Calculations with r2SCAN, carried out in VASP, provided the formation energy, volume per atom and density of the 12 crystals that contain rhenium given in the table. The mean atomic mass depends only on the chemical formula and is therefore not a result of the calculations.

```
crystal  structure  formation energy (eV/atom)  mean atomic mass (u)  volume per atom (Å³)  density (g/cm³)
GaIrRe6     P4/mmm                      0.1007                 172.4                 14.61            19.60
HfNbRe2       C2/m                     −0.1872                 161.0                 16.62            16.08
ReW3         Pm-3n                      0.0239                 184.4                 15.58            19.65
VRe      CsCl type                     −0.4480                 118.6                 13.81            14.26
Na5ReO6       C2/m                     −1.9140                  33.1                 11.81             4.65
FeRe2B2     P4/mbm                     −0.1356                  90.0                  9.93            15.05
GaRe3        Pm-3n                      0.2177                 157.1                 14.58            17.89
Re5Mo3      P4/mmm                      0.1211                 152.4                 15.14            16.71
NaReO4      I4_1/a                     −1.9160                  45.5                 13.73             5.51
TaReWP3         Cm                     −0.5274                 107.3                 14.70            12.13
ReTe2         Pa-3                      0.2050                 147.1                 23.18            10.54
Re3B          Cmcm                     −0.2095                 142.4                 12.35            19.15
```

With 23.18 Å³, ReTe2 has the largest volume per atom of all crystals in the table, whereas the volume per atom of FeRe2B2 is smallest, at 9.93 Å³. The mean atomic masses and volumes per atom in the table are broadly correlated: crystals with a higher mean atomic mass mostly show a larger volume per atom. This trend is not followed by GaIrRe6 and ReTe2. For GaIrRe6, the mean atomic mass is 172.4 u and the volume per atom is 14.61 Å³, while for ReTe2 they are 147.1 u and 23.18 Å³. Thus the mean atomic mass of GaIrRe6 is higher, but its volume per atom is smaller.